### Calculated band gap and effective electron mass of crystals that contain oxygen

For 12 crystals that contain oxygen, we report the band gap and effective electron mass as obtained from calculations with PBE, run in FLEUR MaX-R8.1. The geometries come from an earlier relaxation with PBEsol and were kept as they were for the present calculations. The mean atomic mass in the table is not a result of the calculations but follows directly from the chemical formula.

\begin{tabular}{lrrr}
\hline
crystal & band gap (eV) & electron mass (mₑ) & mean atomic mass (u) \\
\hline
LiCoO2 (R-3m) & 1.12 & 1.59 & 24 \\
Sc2AlGaO6 (P-6m2) & 3.27 & 0.56 & 28 \\
ZnO (zinc blende) & 0.72 & 0.13 & 41 \\
Si2SnPbO8 (Pmmm) & 0.88 & 0.22 & 43 \\
Sr2TiPbO6 (I4/m) & 1.76 & 0.39 & 53 \\
Zr3Hf2O10 (C2/m) & 3.49 & 0.86 & 53 \\
Cu3AgO2 (R-3m) & 0.73 & 0.82 & 55 \\
ZrSn2PbO6 (Fm-3m) & 1.81 & 0.26 & 63 \\
CaMoPb2O6 (Fm-3m) & 1.79 & 0.71 & 65 \\
YNbPb2O6 (Fm-3m) & 2.32 & 0.28 & 69 \\
HfTiPb2O6 (Fm-3m) & 2.44 & 0.79 & 74 \\
Ba3Bi2O6 (I4/mmm) & 0.39 & 0.61 & 84 \\
\hline
\end{tabular}

In this table, the band gap and the effective electron mass show no clear relation to each other. The band gap hardly separates ZnO (0.72 eV) from Cu3AgO2 (0.73 eV), while the effective electron mass does: 0.13 mₑ against 0.82 mₑ. Among the crystals listed, the largest band gap belongs to Zr3Hf2O10 (3.49 eV) and the smallest band gap to Ba3Bi2O6 (0.39 eV).